Calculated distance to the site's neighbours, substitution energy and change in volume per atom of point defects in crystals that contain tellurium

Calculations with PBEsol in VASP 6.6.1 gave the distance to the site's neighbours, substitution energy and change in volume per atom listed here for 9 point defects in crystals that contain tellurium.

```
crystal     crystal structure                      defect  mean distance to neighbours (Å)  substitution energy (eV)  change in volume (%)
ScTe                NiAs type  Bi-doped, cell of 36 atoms                            3.160                     3.408                 1.697
Mg6TeSe3S2               P3m1  Br-doped, cell of 48 atoms                            2.760                     1.323                 0.854
Cd2HgTe2S                P3m1  Br-doped, cell of 24 atoms                            2.943                    -0.123                 0.802
Ni3TeO6                    R3  Fe-doped, cell of 40 atoms                            2.055                     0.104                 0.712
Pb2TeS                 P4/mmm   I-doped, cell of 32 atoms                            3.192                    -0.001                 0.529
Cd4TeSe3                 P3m1  Al-doped, cell of 32 atoms                            2.587                     0.308                -0.005
NaAlTeS                  Pmm2  Sb-doped, cell of 32 atoms                            2.619                     0.922                -0.192
Hg4Te3Se                P-43m   S-doped, cell of 32 atoms                            2.598                     0.158                -0.718
CdHg5Te6                   P1  Bi-doped, cell of 24 atoms                            3.102                     0.426                -1.312
```

Here the substitution energy shows no consistent relation to the change in volume per atom. The substitution energy is highest for Bi-doped ScTe (3.408 eV) and lowest for Br-doped Cd2HgTe2S (-0.123 eV).